The table below lists the band gap and effective hole mass of 6 crystals that contain silicon, as they were calculated with MS2 in VASP. All structures used here had first been relaxed with PBEsol.

```
crystal	band gap (eV)	hole mass (mₑ)
TiSiC2 (P3m1)	1.289	0.41
Si4GeC5 (I-4)	1.758	0.48
HfZn2SiO6 (R3)	3.720	1.26
Hf2SiN4 (Cc)	2.441	2.10
HfSi2SnO8 (I-4m2)	3.335	2.29
TiSiSn2O8 (P3m1)	3.411	3.17
```

Of all the crystals listed, HfZn2SiO6 had the largest band gap and TiSiC2 the smallest. Where the effective hole mass was larger, the band gap was mostly larger too. An exception was found in HfSi2SnO8 and HfZn2SiO6. Although the effective hole mass was larger for HfSi2SnO8 (2.29 mₑ) than for HfZn2SiO6 (1.26 mₑ), the band gap of HfSi2SnO8 was smaller: 3.335 eV against 3.720 eV.